### Computed volume per atom and band gap, crystals that contain germanium

The data set covers 8 crystals that contain germanium. Their volume per atom and band gap are computed values, from LDA calculations run in GPAW. The mean atomic mass is not a calculated result. It follows directly from the chemical formula.

| crystal | volume per atom (Å³) | mean atomic mass (u) | band gap (eV) |
|---|---|---|---|
| MgGeP2 (I-42d) | 21.5 | 39.7 | 1.258 |
| ZnGeCS (P3m1) | 14.5 | 45.5 | 1.408 |
| GeS2 (CdI2 type) | 18.6 | 45.6 | 0.440 |
| Ti3VSi2Ge2 (Pmmm) | 14.1 | 49.5 | 0.000 |
| Be2Ge2Pb (P4/nmm) | 16.3 | 74.1 | 0.000 |
| Mo6SiGe (Pm-3) | 14.2 | 84.6 | 0.000 |
| Ge2SnTe2Se (P3m1) | 25.5 | 99.7 | 0.289 |
| ZrTaGe2 (Pmm2) | 17.2 | 104.4 | 0.000 |

For ZnGeCS and GeS2, the mean atomic mass is much the same, 45.5 u as against 45.6 u. The band gap is not: 1.408 eV for ZnGeCS and 0.440 eV for GeS2. On the whole, mean atomic mass and band gap move in opposite directions: where the mean atomic mass is higher, the band gap tends to be smaller. Ge2SnTe2Se and Ti3VSi2Ge2 go against this tendency. The mean atomic mass of Ge2SnTe2Se is higher (99.7 u compared with 49.5 u), but its band gap, at 0.289 eV, is larger than the 0.000 eV of Ti3VSi2Ge2.